### Table of defect formation energy and maximum shift of a host atom for point defects in crystals that contain gallium

This table holds defect formation energy and maximum shift of a host atom for 17 point defects in crystals that contain gallium. The values come from PBEsol calculations run in VASP.

\begin{tabular}{lrrrr}
\hline
crystal & crystal structure & defect & defect formation energy (eV) & max. shift of a host atom (Å) \\
\hline
Al2GaN3 & Cm & N vacancy (site 3 of 6), cell of 35 atoms & 5.44 & 0.078 \\
AlGaIn2S6 & R3 & In vacancy (site 2 of 2), cell of 29 atoms & 4.89 & 0.254 \\
GaAlP2 & P-4m2 & P vacancy, cell of 31 atoms & 3.78 & 0.240 \\
ZnGaTlO4 & R3m & Tl-on-Ga antisite, cell of 28 atoms & 3.69 & 0.207 \\
AlGa2P3 & Imm2 & Ga interstitial, cell of 31 atoms & 3.34 & 0.244 \\
Al3GaSb2As2 & Amm2 & Sb interstitial, cell of 33 atoms & 3.05 & 2.010 \\
Ga5InN6 & R3 & N vacancy (site 3 of 4), cell of 23 atoms & 3.04 & 0.356 \\
Ga3InB2P6 & P3m1 & P vacancy (site 5 of 6), cell of 35 atoms & 2.78 & 0.607 \\
AlGa2Sb3 & Pm & Sb vacancy (site 4 of 6), cell of 23 atoms & 2.66 & 0.840 \\
GaInCu2O4 & P-3m1 & Cu interstitial, cell of 33 atoms & 2.61 & 0.351 \\
GaIn3AsP3 & R3m & P-on-Ga antisite, cell of 32 atoms & 2.01 & 0.195 \\
Sc2AlGaO6 & R3 & Li interstitial, cell of 41 atoms & 1.66 & 0.538 \\
AlGaCu2O4 & P-3m1 & Cu vacancy, −1.2\% biaxial strain in the (0001) plane, cell of 31 atoms & 1.23 & 0.047 \\
ScGaIn2O6 & R3 & In-on-Ga antisite, cell of 40 atoms & 0.88 & 0.162 \\
Ga6SbAs3P2 & P3m1 & As-on-P antisite (site 1 of 2), cell of 36 atoms & 0.09 & 0.070 \\
GaInO3 & P6\_3/mmc & Ga-on-In antisite, cell of 30 atoms & -0.32 & 0.133 \\
GaInS3 & R32 & Li interstitial, cell of 31 atoms & -1.12 & 0.340 \\
\hline
\end{tabular}

No crystal here exceeds the maximum shift of a host atom of the Sb interstitial in Al3GaSb2As2, which is 2.010 Å, and none falls below that of the Cu vacancy in AlGaCu2O4, which is 0.047 Å. For these crystals, the maximum shift of a host atom and the defect formation energy show no evident connection. A mean maximum shift of a host atom of 0.973 Å holds for the 3 crystals that contain antimony, compared with 0.268 Å for the others.

Defects are neutral throughout, and each energy is for atoms exchanged with the pure elements.